For 9 crystals of space group Cmcm that contain bismuth, the formation energy, volume per atom and maximum atomic spin moment shown below come from calculations with PBE, run in VASP 6.6.1. The mean atomic mass is not a result of the calculations. It follows directly from the chemical formula.

| crystal | formation energy (eV/atom) | volume per atom (Å³) | mean atomic mass (u) | max. spin moment of an atom (μB) |
|---|---|---|---|---|
| CrBiO4 | −1.354 | 13.2 | 54.16 | 1.2 |
| Rb2NiBi2 | −0.207 | 37.2 | 129.52 | 0.1 |
| Rb2CoBi2 | −0.069 | 37.8 | 129.57 | 1.2 |
| K4VBi2 | −0.047 | 42.8 | 89.33 | 2.7 |
| FeBi | 0.396 | 20.6 | 132.41 | 2.4 |
| Cs2NiBi2 | −0.231 | 41.0 | 148.49 | 0.0 |
| Na2Fe5Bi | 0.490 | 17.7 | 66.77 | 2.6 |
| La2Zn3Fe2Bi | −0.220 | 21.5 | 99.33 | 2.3 |
| Cr3BiC | 0.282 | 14.4 | 75.40 | 1.7 |

Looking at maximum atomic spin moment alone, K4VBi2 leads with 2.7 μB, and Cs2NiBi2 trails with 0.0 μB. Where the formation energy is higher, the maximum atomic spin moment is mostly larger too.

Not every pair fits. With a formation energy of −0.069 eV/atom, Rb2CoBi2 is ahead of La2Zn3Fe2Bi at −0.220 eV/atom, but its maximum atomic spin moment of 1.2 μB is smaller than the 2.3 μB of La2Zn3Fe2Bi. Among the 3 crystals that contain iron, the mean maximum atomic spin moment is 2.4 μB. For all the others it is 1.1 μB.